Substitution energy and change in volume per atom of point defects in crystals that contain vanadium

For 10 point defects in crystals that contain vanadium, the table gives the substitution energy and change in volume per atom as calculated with MACE-MPA-0 in MACE 0.3.16.

```
crystal  crystal structure                      defect  substitution energy (eV)  change in volume (%)
Ta2VC3                Immm  Pb-doped, cell of 30 atoms                     7.040                  2.40
V5S4                  I4/m   I-doped, cell of 27 atoms                     2.632                  2.45
VTl3Se4              I-43m  As-doped, cell of 32 atoms                     1.578                 -0.48
VPt3            Cu3Au type   W-doped, cell of 32 atoms                     1.137                  0.53
VN               NiAs type  Mn-doped, cell of 36 atoms                     1.136                 -0.40
V5Mo                 P-3m1  Hf-doped, cell of 36 atoms                     1.097                  1.80
VFeRu2             Heusler  Mo-doped, cell of 32 atoms                     1.047                  0.66
VCo2Sn             Heusler  Sb-doped, cell of 32 atoms                     0.270                  0.25
VCoSb         half-Heusler  Ta-doped, cell of 24 atoms                    -0.074                  1.19
VIr                 P4/mmm  Ta-doped, cell of 32 atoms                    -0.170                  1.30
```

For these crystals, the substitution energy gives no clear indication of the change in volume per atom. The highest substitution energy belongs to Pb-doped Ta2VC3 (7.040 eV), the lowest substitution energy to Ta-doped VIr (-0.170 eV).

Convention: neutral defects, with energies for atoms exchanged with the pure elements.